**Point defects in crystals that contain oxygen: maximum gap near the Fermi level and maximum atomic spin moment**

For 9 point defects in crystals that contain oxygen, the maximum gap near the Fermi level and maximum atomic spin moment were calculated with HSE06 in the unnamed code and are given in the table.

```
crystal	crystal structure	defect	max. gap near the Fermi level (eV)	max. spin moment of an atom (μB)
LiNbO3	R3c	25% Te	2.5	0.160
CdSiSnO5	C2/c	Cd vacancy, cell of 47 atoms	1.9	0.873
CaWO4	I4_1/a	12.5% Bi	4.4	0.180
SiO2	P4_12_12	3.12% C	4.0	1.020
LiO	P6_3/mmc	close pair of Co dopants, cell of 72 atoms	2.5	1.816
KZn2BBr2O3	R32	As-doped, cell of 36 atoms	1.9	0.252
PbTiO3	P4mm	V-doped, cell of 40 atoms	3.2	0.773
Y2O3	Ia-3	P-doped, cell of 40 atoms	1.9	0.362
MgO	rock salt	3.7% Nb	4.2	1.682
```

The maximum atomic spin moment and the maximum gap near the Fermi level do not appear to be related in any clear way here.